The table below lists the volume per atom, density of states near the Fermi level, formation energy and density of 9 crystals of three elements, calculated with PBE in VASP.

```
crystal            volume per atom (Å³)  DOS within 0.2 eV of the Fermi level (states/eV per atom)  formation energy (eV/atom)  density (g/cm³)
Mg3Cu3As4 (P-43m)                  20.4                                                        0.5                     −0.1607              4.6
B2AsN (R3m)                         9.9                                                        0.0                      0.1590              4.6
Li3TlTe3 (Pm-3m)                   31.2                                                        0.4                     −0.4966              4.6
Si2Ge3Pb (P3m1)                    25.4                                                        0.1                      0.1900              5.3
Li2AlTl (Heusler)                  18.2                                                        0.3                     −0.1278              5.6
KHg4As3 (P4/mmm)                   27.0                                                        0.4                     −0.0135              8.2
ZrWN (P4/nmm)                      14.6                                                        0.9                     −0.1672             11.0
Ga2Hg3Pt3 (Pm)                     21.0                                                        0.4                     −0.1779             13.1
TiTa3Ru4 (Cmmm)                    15.6                                                        0.9                     −0.4220             13.2
```

Of the crystals in the table, Si2Ge3Pb has the highest formation energy, 0.1900 eV/atom, and Li3TlTe3 the lowest, −0.4966 eV/atom. We can see a general tendency here: where the formation energy is higher, the density of states near the Fermi level is mostly lower. Looking closely, ZrWN and Li3TlTe3 do not fit the pattern. The formation energy is −0.1672 eV/atom for ZrWN and −0.4966 eV/atom for Li3TlTe3, while the density of states near the Fermi level is 0.9 states/eV per atom for ZrWN and 0.4 states/eV per atom for Li3TlTe3, so the density of states near the Fermi level of ZrWN is higher. The crystals Mg3Cu3As4 and Ga2Hg3Pt3 also go against the tendency. With −0.1607 eV/atom against −0.1779 eV/atom, Mg3Cu3As4 has the higher formation energy of the two, but its density of states near the Fermi level (0.5 states/eV per atom) is higher than the 0.4 states/eV per atom of Ga2Hg3Pt3.